### Films with (11-20) faces that contain antimony and their band gap, mean nearest-neighbour distance, surface energy and ionisation energy

Below are the band gap, mean nearest-neighbour distance, surface energy and ionisation energy of 10 films with (11-20) faces that contain antimony. All values were calculated with PBEsol using VASP 6.6.1.

```
crystal             crystal structure   film  band gap (eV)  mean nearest-neighbour distance (Å)  surface energy (J/m²)  ionisation energy (eV)
Ga2InBiSb2(11-20)                P3m1  8.9 Å          0.426                                2.689                   0.44                     4.4
AlIn2Sb3(11-20)                  P3m1  9.1 Å          0.740                                2.738                   0.47                     4.7
Ga4InSbAs4(11-20)                 R3m  4.1 Å          1.372                                2.446                   0.48                     5.1
InAlSb2(11-20)                   P3m1  6.7 Å          0.462                                2.702                   0.48                     5.0
AlGa4Sb2As3(11-20)                R3m  4.1 Å          1.363                                2.467                   0.49                     5.1
CaZnCdSb2(11-20)                 P3m1  9.1 Å          0.702                                2.807                   0.52                     4.1
AlGa2SbAs2(11-20)                P3m1  8.3 Å          0.783                                2.481                   0.58                     4.9
Al5Sb4As(11-20)                   R3m  8.6 Å          0.693                                2.597                   0.61                     5.0
AlGaSbP(11-20)                    R3m  6.1 Å          0.000                                2.420                   0.69                     5.0
TaGe2Sb(11-20)                    R3m  3.7 Å          0.493                                2.506                   0.90                     4.9
```

The mean ionisation energy is 5.0 eV among the 4 crystals that contain arsenic and 4.7 eV among those that don't. Where the ionisation energy is higher, the mean nearest-neighbour distance is usually smaller. InAlSb2(11-20) and AlGa2SbAs2(11-20) go against this. The ionisation energy of InAlSb2(11-20) is higher (5.0 eV versus 4.9 eV), but its mean nearest-neighbour distance, 2.702 Å, is larger than the 2.481 Å of AlGa2SbAs2(11-20).